Calculated minimum direct gaps of crystals that contain beryllium

The minimum direct gaps given here for 10 crystals that contain beryllium are calculated values, obtained with HSE06 in VASP. Relaxation of the crystal structures had been carried out with PBEsol before these calculations. No calculation is involved in the mean atomic mass, which is given by the formula of each crystal.

```
crystal      structure  mean atomic mass (u)  minimum direct gap (eV)
BeO           wurtzite                  12.5                     9.52
KBe2BO3F2          R32                  17.1                     8.07
ZnBe3Se2S2        P3m1                  39.3                     4.46
ZnBe3Se4          P3m1                  51.0                     3.94
Zn3BeSeS3          R3m                  47.5                     3.11
Zn3Be2Se4S       I-4m2                  56.2                     3.10
MgBe3Te4         P-43m                  70.2                     2.79
ZnBeTeSe           R3m                  70.2                     2.52
Be2Cd4Se3S3       P3m1                  66.7                     2.02
BeCd3TeSe3        P3m1                  88.8                     1.83
```

Values of minimum direct gap extend from 1.83 eV, calculated for BeCd3TeSe3, up to 9.52 eV, calculated for BeO. A higher mean atomic mass is in general accompanied by a smaller minimum direct gap. An exception is formed by MgBe3Te4 and Be2Cd4Se3S3: MgBe3Te4 has the higher mean atomic mass (70.2 u against 66.7 u), yet its minimum direct gap is larger (2.79 eV against 2.02 eV).